# Density and effective electron mass of crystals of three elements

Calculations with r2SCAN, performed in VASP, provide the density and effective electron mass of the 11 crystals of three elements tabulated below.

```
crystal   structure  density (g/cm³)  electron mass (mₑ)
GeSnN2         Ima2             6.53               0.267
GePb3Se4     P4/mmm             7.56               0.151
HfSnO4     P2_12_12             8.32               0.398
TiSiO4       P2_1/c             4.28               1.560
CaAl2C2       P-3m1             3.02               0.391
GeSn5N8       F-43m             7.29               0.121
Mg3CdSe4         Cm             3.87               0.194
CsNaCl2        Cmcm             3.05               0.427
HfTiO4       P4/mmm             8.06               2.025
SiGe3O8          P2             5.90               0.291
Ge3N2O3      Cmc2_1             5.66               0.227
```

No clear relation between effective electron mass and density can be seen in this table. The effective electron mass ranges from 0.121 mₑ for GeSn5N8 to 2.025 mₑ for HfTiO4. Separating out the 5 crystals that contain oxygen gives a mean effective electron mass of 0.900 mₑ for this subset and 0.259 mₑ for the others. With an effective electron mass of 0.398 mₑ, HfSnO4 is nearly matched by CaAl2C2 (0.391 mₑ) in this respect, yet the density differs markedly, being 8.32 g/cm³ for HfSnO4 and 3.02 g/cm³ for CaAl2C2.